# Ionisation energy, electron affinity and band gap of films that contain sulfur

The table lists the ionisation energy, electron affinity and band gap of 9 films that contain sulfur. All values were calculated with r2SCAN in VASP 6.6.1. The atomic positions and cell shapes had been optimised with PBEsol in advance.

```
crystal            crystal structure                    film  ionisation energy (eV)  electron affinity (eV)  band gap (eV)
Ti3Sn3Te2S10(110)                  –  8 Å, Te at the surface                     5.7                     5.5           0.26
GeSnTeS(11-20)                   R3m                   6.2 Å                     4.5                     4.1           0.46
Pb2SeS(11-20)                   P3m1                   5.0 Å                     4.7                     2.6           2.02
AlPS4(100)                       I-4                  11.1 Å                     6.8                     4.5           2.28
Zn3Cd2SeS4(11-20)                R3m                   7.9 Å                     6.2                     3.8           2.39
Mg3Te2S(11-20)                  P3m1                   6.5 Å                     5.9                     3.1           2.80
SrS(001)                   rock salt                  14.9 Å                     4.7                     1.9           2.84
ZnS(10-10)                         –  10 Å, S at the surface                     6.2                     3.3           2.87
NaYSO(11-20)                    P3m1                   8.5 Å                     5.0                     1.7           3.33
```

Of the crystals listed, NaYSO(11-20) has the largest band gap, at 3.33 eV. The smallest band gap belongs to Ti3Sn3Te2S10(110), at 0.26 eV. In most cases, a larger electron affinity goes with a smaller band gap. The trend does not hold for Zn3Cd2SeS4(11-20) relative to Pb2SeS(11-20). The electron affinity is larger for Zn3Cd2SeS4(11-20) (3.8 eV) than for Pb2SeS(11-20) (2.6 eV). The band gap of Zn3Cd2SeS4(11-20) (2.39 eV) is nonetheless larger than that of Pb2SeS(11-20) (2.02 eV). Crystals that contain tellurium number 3 in this table. Their mean band gap is 1.17 eV, compared with 2.62 eV for the others.